Crystals that contain hydrogen, calculated minimum direct gaps

The table lists minimum direct gaps for 15 crystals that contain hydrogen, calculated with G0W0@PBE in VASP 6.6.1. Structures were relaxed beforehand with PBE+D3(BJ). The mean atomic mass is not calculated but follows from the formula.

| crystal | mean atomic mass (u) | minimum direct gap (eV) |
|---|---|---|
| CdH2O2 (P-3m1) | 29.3 | 3.76 |
| LiLaH2F2 (R3m) | 31.0 | 4.58 |
| HfSb2H2O6 (P-3m1) | 47.3 | 4.84 |
| MgZnH4O4 (P2/m) | 15.8 | 5.74 |
| LiYH2F2 (R3m) | 22.6 | 6.38 |
| Cs2CaH2Cl2 (P4/mmm) | 54.1 | 6.56 |
| K2CaH2Cl2 (P4/mmm) | 27.3 | 6.57 |
| LiHO (Cmcm) | 8.0 | 6.88 |
| Mg4H2O5 (P-3m1) | 16.3 | 6.95 |
| MgH2O2 (P-3m1) | 11.7 | 7.47 |
| LiHO (P4/nmm) | 8.0 | 7.48 |
| LiHO (R3m) | 8.0 | 7.85 |
| AlHO2 (Cmc2_1) | 15.0 | 8.12 |
| AsH4F (Cmc2_1) | 16.3 | 8.54 |
| H2O (I4_1/amd) | 6.0 | 8.88 |

Where the minimum direct gap is larger, the mean atomic mass is mostly lower. Compared with LiHO (Cmcm), AsH4F has the larger minimum direct gap (8.54 eV against 6.88 eV), yet its mean atomic mass of 16.3 u is higher than the 8.0 u of LiHO (Cmcm). With minimum direct gap values of 6.56 eV and 6.57 eV, Cs2CaH2Cl2 and K2CaH2Cl2 are close, yet their mean atomic mass differs clearly: 54.1 u against 27.3 u. The minimum direct gap ranges from 3.76 eV for CdH2O2 to 8.88 eV for H2O.